# Computed maximum shift of a host atom, defect formation energy and maximum gap near the Fermi level for lithium interstitials

This brief records the maximum shift of a host atom, defect formation energy and maximum gap near the Fermi level calculated for 10 lithium interstitials. All values came from PBE calculations run in the unnamed code.

```
crystal,crystal structure,defect,max. shift of a host atom (Å),defect formation energy (eV),max. gap near the Fermi level (eV)
Si3Sn,P-4m2,"Li interstitial, cell of 33 atoms",0.05,0.072,0.2
Ga3AsP2,Cm,"Li interstitial, cell of 37 atoms",0.07,0.486,1.0
Cd5Se4S,Imm2,"Li interstitial, cell of 31 atoms",0.12,-0.516,0.6
Mg2Zn5O7,R3m,"Li interstitial, cell of 43 atoms",0.18,-0.434,0.7
NaFeF3,Cmcm,"Li interstitial, cell of 31 atoms",0.19,-0.480,1.0
HfO2,P2_1/c,"Li interstitial, cell of 25 atoms",0.21,1.404,3.9
Al2O3,C2/m,"Li interstitial, cell of 31 atoms",0.24,3.164,4.4
LiAuS,Fddd,"Li interstitial, cell of 25 atoms",0.41,0.219,1.4
Cs2PtCl6,Fm-3m,"Li interstitial, cell of 37 atoms",0.49,-1.323,1.8
ZnSb2O4,P4_2/mbc,"Li interstitial, cell of 29 atoms",0.79,0.107,2.0
```

Where the maximum gap near the Fermi level was larger, the maximum shift of a host atom was usually larger too. Against this, the Li interstitial in HfO2 had a larger maximum gap near the Fermi level than the Li interstitial in LiAuS (3.9 eV and 1.4 eV), while its maximum shift of a host atom was smaller (0.21 Å and 0.41 Å). Across the table, the maximum shift of a host atom ranged from 0.05 Å for the Li interstitial in Si3Sn to 0.79 Å for the Li interstitial in ZnSb2O4.